**Table: Young's modulus, bulk modulus and formation energy of crystals of space group Pmmm**

This table holds Young's modulus, bulk modulus and formation energy of 9 crystals of space group Pmmm, each computed with MACE-MPA-0 using MACE.

```json
[
  {"crystal": "TiSi2SnO8", "Young's modulus (GPa)": 307.4, "bulk modulus (GPa)": 214.4, "formation energy (eV/atom)": -2.48},
  {"crystal": "SiGeSn6O16", "Young's modulus (GPa)": 233.3, "bulk modulus (GPa)": 184.1, "formation energy (eV/atom)": -1.88},
  {"crystal": "RbMgHBr2", "Young's modulus (GPa)": 43.4, "bulk modulus (GPa)": 24.9, "formation energy (eV/atom)": -1.25},
  {"crystal": "Lu2CoIrC2", "Young's modulus (GPa)": 191.9, "bulk modulus (GPa)": 158.1, "formation energy (eV/atom)": -0.48},
  {"crystal": "Co2IrRuSi8", "Young's modulus (GPa)": 94.4, "bulk modulus (GPa)": 168.7, "formation energy (eV/atom)": -0.43},
  {"crystal": "Mn3Al2Co3N2", "Young's modulus (GPa)": 262.3, "bulk modulus (GPa)": 184.6, "formation energy (eV/atom)": -0.39},
  {"crystal": "Al7NiCu4", "Young's modulus (GPa)": 130.9, "bulk modulus (GPa)": 102.5, "formation energy (eV/atom)": -0.14},
  {"crystal": "FeCoNiPd", "Young's modulus (GPa)": 233.3, "bulk modulus (GPa)": 181.0, "formation energy (eV/atom)": -0.01},
  {"crystal": "Fe2Co3Pd3", "Young's modulus (GPa)": 211.9, "bulk modulus (GPa)": 172.0, "formation energy (eV/atom)": 0.00}
]
```

The formation energy spans -2.48 eV/atom (TiSi2SnO8) to 0.00 eV/atom (Fe2Co3Pd3). No clear link between the formation energy and the bulk modulus is visible here. The mean formation energy is -1.60 eV/atom among the 3 crystals that contain silicon and -0.38 eV/atom among the rest.

Some of these crystals exist only on paper, and the calculations do not tell which of them can be made.